**Films that contain zirconium: density of states near the Fermi level and work function**

For 14 films that contain zirconium, I calculated density of states near the Fermi level and work function with PBEsol in Quantum ESPRESSO, and the table collects them.

\begin{tabular}{lrrrr}
\hline
crystal & crystal structure & film & DOS within 0.2 eV of the Fermi level (states/eV per atom) & work function (eV) \\
\hline
ZrHfRu2(110) & – & 9 Å, Zr at the surface & 0.712 & 4.4 \\
ZrHf(10-10) & R-3m & 6.3 Å & 1.257 & 3.8 \\
ZrHf4C5(100) & C2/m & 18.9 Å & 0.326 & 3.9 \\
ZrTaC2(110) & P4/mmm & 6.8 Å & 0.284 & 3.4 \\
ZrWC2(11-20) & P-6m2 & 7.6 Å & 0.517 & 3.5 \\
ZrNbC2(11-20) & R-3m & 8.0 Å & 0.294 & 3.6 \\
ZrC(110) & rock salt & 9.9 Å & 0.335 & 3.3 \\
LiZr(100) & P4/nmm & 9.0 Å & 0.880 & 3.1 \\
ZrAl2B6(10-11) & – & 12 Å, Zr at the surface & 0.209 & 3.9 \\
Zr2Ir(101) & I4/mcm & 6.4 Å & 1.227 & 3.9 \\
ZrHf3Al4(110) & – & 12 Å, Zr at the surface & 0.914 & 3.1 \\
ScZrCu2(110) & P4/mmm & 4.5 Å & 1.365 & 3.6 \\
ZrHfCN(110) & P4/mmm & 4.6 Å & 0.342 & 2.6 \\
ZrCuSiP(100) & P4/nmm & 5.3 Å & 0.643 & 4.7 \\
\hline
\end{tabular}

ZrCuSiP(100) has the largest work function here (4.7 eV), and ZrHfCN(110) the smallest (2.6 eV). No clear trend links work function to density of states near the Fermi level in this set.